**Crystals that contain antimony: elastic constant C13, minimum optical phonon frequency, elastic constant C44 and volume per atom**

This page collects calculated elastic constant C13, minimum optical phonon frequency, elastic constant C44 and volume per atom for 16 crystals that contain antimony. The calculations were carried out in SevenNet at the SevenNet-l3i5 level.

```
crystal	structure	C13 (GPa)	min. optical phonon at Γ (cm⁻¹)	C44 (GPa)	volume per atom (Å³)
Fe2BiSbO6	R3	62	90.96	35	12.3
SrPbSb4O12	P-31m	48	58.14	35	15.2
CaZrNi2Sb2	R3m	66	84.63	40	20.7
AlBSbAs	R3m	44	86.99	27	21.2
In2SbP	R-3m	51	47.10	28	25.0
Al3BSb3As	R3m	43	44.25	23	25.7
Sr2NiCuSb2	P-6m2	30	45.41	22	25.8
Al4GaSb3P2	R3m	36	39.33	23	25.9
AlGa3Sb2As2	P-4m2	40	53.85	29	26.8
AlInSbP	P-4m2	39	50.89	29	28.2
InNiSb2	P-4m2	41	30.13	6	28.2
GaCdSbSe	R3m	25	39.26	14	29.9
Al3InSb3As	R3m	33	29.74	15	30.1
Ga4BiSb3	P-4m2	17	38.19	20	30.5
GaIn2Sb3	P3m1	23	27.65	12	34.5
InSb	wurtzite	26	25.51	10	36.6
```

In general, the elastic constant C44 is higher where the minimum optical phonon frequency is higher. AlBSbAs and AlGa3Sb2As2 go against this. Although the minimum optical phonon frequency of AlBSbAs (86.99 cm⁻¹) is higher than that of AlGa3Sb2As2 (53.85 cm⁻¹), a lower elastic constant C44 is obtained for AlBSbAs: 27 GPa against 29 GPa. Likewise, InNiSb2 is found to have a higher minimum optical phonon frequency than GaIn2Sb3 (30.13 cm⁻¹ and 27.65 cm⁻¹, respectively), yet an elastic constant C44 that is lower (6 GPa and 12 GPa).